# The lattice parameter a and formation energy of crystals of space group Ima2 that contain germanium as calculated

This table holds calculated lattice parameter a and formation energy for 14 crystals of space group Ima2 that contain germanium. I ran the calculations in VASP 6.6.1 at the PBE level. The column with the mean atomic mass is taken from the formula, not from the calculations.

\begin{tabular}{lrrr}
\hline
crystal & mean atomic mass (u) & a (Å) & formation energy (eV/atom) \\
\hline
SiGeO4 & 27.45 & 5.43 & -2.16 \\
MgGeN2 & 31.24 & 5.54 & -0.21 \\
ZnGeN2 & 41.51 & 5.58 & 0.24 \\
HfGeO4 & 52.52 & 5.88 & -2.44 \\
Zn2GeSnO6 & 41.81 & 5.90 & -1.44 \\
CsNaGeAs2 & 75.67 & 6.63 & -0.33 \\
KNaGeAs2 & 56.91 & 6.65 & -0.33 \\
Nb2VRe3Ge3 & 112.59 & 7.10 & -0.15 \\
MnRhGe & 76.83 & 7.13 & -0.35 \\
V3Os3Si2Ge & 94.70 & 7.17 & -0.28 \\
CrRhGe & 75.85 & 7.19 & -0.24 \\
VMn2Rh3Ge3 & 76.38 & 7.19 & -0.34 \\
ErTi2Fe3Ge3 & 72.05 & 7.25 & -0.49 \\
KAu4GeSn & 145.47 & 8.20 & -0.18 \\
\hline
\end{tabular}

- In this table the largest lattice parameter a belongs to KAu4GeSn, with 8.20 Å, and the smallest lattice parameter a to SiGeO4, with 5.43 Å.
- As a rule, the mean atomic mass and the lattice parameter a rise together in this table, though not in every case.
- The tendency does not hold for Nb2VRe3Ge3 and ErTi2Fe3Ge3. The mean atomic mass of Nb2VRe3Ge3 is higher (112.59 u against 72.05 u), but its lattice parameter a (7.10 Å) is smaller than that of ErTi2Fe3Ge3 (7.25 Å).
- Separating out the 3 crystals that contain oxygen gives a mean lattice parameter a of 5.74 Å for them and 6.88 Å for the rest.